### Point defects in crystals that contain niobium: calculated distance to the site's neighbours and density of states near the Fermi level

The following values of distance to the site's neighbours and density of states near the Fermi level were obtained from r2SCAN+D3(BJ) calculations in the unnamed code for 13 point defects in crystals that contain niobium.

```
crystal     crystal structure                      defect  mean distance to neighbours (Å)  DOS within 0.4 eV of the Fermi level (states/eV per atom)
Nb2PdSe2S4               C2/m  Au-doped, cell of 45 atoms                            2.426                                                        0.2
Nb4N5                    I4/m   C-doped, cell of 36 atoms                            2.151                                                        0.2
Zr2Hf2NbN5                R3m   P-doped, cell of 40 atoms                            2.450                                                        0.3
NbW2Se2S4                  Cm                      25% Al                            2.504                                                        0.3
TiNb2PtS8                P3m1  Zr-doped, cell of 48 atoms                            2.537                                                        0.3
TiNbB2                   Amm2  Ta-doped, cell of 28 atoms                            2.411                                                        0.3
Nb2WMoS8                 Pmm2  Ta-doped, cell of 48 atoms                            2.443                                                        0.4
TiNbSe                 P4/nmm  Br-doped, cell of 24 atoms                            2.712                                                        0.6
NbSe2                P6_3/mmc  Sb-doped, cell of 24 atoms                            2.755                                                        0.6
Nb3Ru                  P4/mmm  Sc-doped, cell of 32 atoms                            2.816                                                        0.6
NbTe2               CdI2 type                      25% Bi                            2.995                                                        0.6
Nb3Si                   Pm-3n  Ga-doped, cell of 32 atoms                            2.875                                                        1.0
Nb3In                   Pm-3n  Ga-doped, cell of 32 atoms                            2.870                                                        1.2
```

On the whole, a larger distance to the site's neighbours goes together with a higher density of states near the Fermi level in this table. One exception concerns Zr-doped TiNb2PtS8 and Ta-doped Nb2WMoS8. The distance to the site's neighbours is larger for Zr-doped TiNb2PtS8 (2.537 Å) than for Ta-doped Nb2WMoS8 (2.443 Å), while the density of states near the Fermi level of Zr-doped TiNb2PtS8, at 0.3 states/eV per atom, is lower than that of Ta-doped Nb2WMoS8, at 0.4 states/eV per atom.

Similarly, NbTe2 with 25% Bi and Ga-doped Nb3In do not conform. The distance to the site's neighbours of NbTe2 with 25% Bi, 2.995 Å, is larger than the 2.870 Å of Ga-doped Nb3In. Even so, the density of states near the Fermi level of NbTe2 with 25% Bi (0.6 states/eV per atom) is lower than that of Ga-doped Nb3In (1.2 states/eV per atom). The distance to the site's neighbours ranges from 2.151 Å for C-doped Nb4N5 to 2.995 Å for NbTe2 with 25% Bi.